**Computed maximum gap near the Fermi level and substitution energy across point defects in crystals that contain gallium**

The table below lists the maximum gap near the Fermi level and substitution energy of 8 point defects in crystals that contain gallium. All values were calculated with PBE in Quantum ESPRESSO 7.5.

| crystal | crystal structure | defect | max. gap near the Fermi level (eV) | substitution energy (eV) |
|---|---|---|---|---|
| GaInN2 | P3m1 | Sn-doped, cell of 36 atoms | 0.239 | 1.39 |
| Sc3GaN4 | R-3m | Hg-doped, cell of 32 atoms | 0.382 | 4.50 |
| Ga2BP3 | Pm | Zn-doped, cell of 24 atoms | 0.497 | 0.65 |
| InGaZnO4 | R3m | Pb-doped, cell of 28 atoms | 0.536 | 3.65 |
| Ga3InN4 | P-43m | Zn-doped, cell of 32 atoms | 0.956 | 0.89 |
| Mg2ScGa3O8 | Cm | Pb-doped, cell of 28 atoms | 1.181 | 4.38 |
| Al2GaInN4 | Pm | Mg-doped, cell of 32 atoms | 1.641 | 2.46 |
| ScAlGa2O6 | R3 | Zn-doped, cell of 40 atoms | 3.432 | 2.93 |

The maximum gap near the Fermi level spans from 0.239 eV for Sn-doped GaInN2 to 3.432 eV for Zn-doped ScAlGa2O6. Between the maximum gap near the Fermi level and the substitution energy, no consistent trend can be seen here. Averaged over the 3 crystals that contain oxygen, the maximum gap near the Fermi level is 1.716 eV, and over the remaining ones it is 0.743 eV. The defect energies are given for neutral defects, with atoms exchanged with the pure elements.